**Results for films that contain oxygen: minimum direct gap, ionisation energy and electron affinity**

Using GPAW with r2SCAN, I calculated the minimum direct gap, ionisation energy and electron affinity of 10 films that contain oxygen, and these are the values. The crystal structures had been relaxed with PBE before these calculations.

| crystal | crystal structure | film | minimum direct gap (eV) | ionisation energy (eV) | electron affinity (eV) |
|---|---|---|---|---|---|
| Al2GaBiO6(0001) | – | 9 Å, Bi at the surface | 4.11 | 4.781 | 0.68 |
| TiO2(001) | P4_2/mnm | 5.9 Å | 3.10 | 7.207 | 4.11 |
| HfCdO3(001) | C2/m | 14.1 Å | 3.10 | 6.409 | 3.33 |
| Ga2O3(0001) | R-3c | 9.1 Å | 3.31 | 7.226 | 3.97 |
| ScPO4(110) | I4_1/amd | 9.4 Å | 4.63 | 8.214 | 3.61 |
| Y2O3(0001) | P-3m1 | 11.8 Å | 4.80 | 6.641 | 1.91 |
| Tl6TeO6(0001) | R-3 | 7.5 Å | 2.12 | 5.772 | 3.65 |
| HfGeO4(100) | Cmmm | 13.1 Å | 1.47 | 8.308 | 6.84 |
| LiAlO2(11-20) | R-3m | 8.5 Å | 4.20 | 6.147 | 1.95 |
| Li2O(111) | antifluorite | 13.4 Å | 3.43 | 4.145 | 0.71 |

HfGeO4(100) has the highest ionisation energy in the table (8.308 eV), and Li2O(111) has the lowest ionisation energy (4.145 eV). In general, where the ionisation energy is higher, the electron affinity tends to be larger too. Y2O3(0001) and Tl6TeO6(0001) go against this. Y2O3(0001) has the higher ionisation energy of the two (6.641 eV against 5.772 eV), but its electron affinity of 1.91 eV is smaller than the 3.65 eV of Tl6TeO6(0001).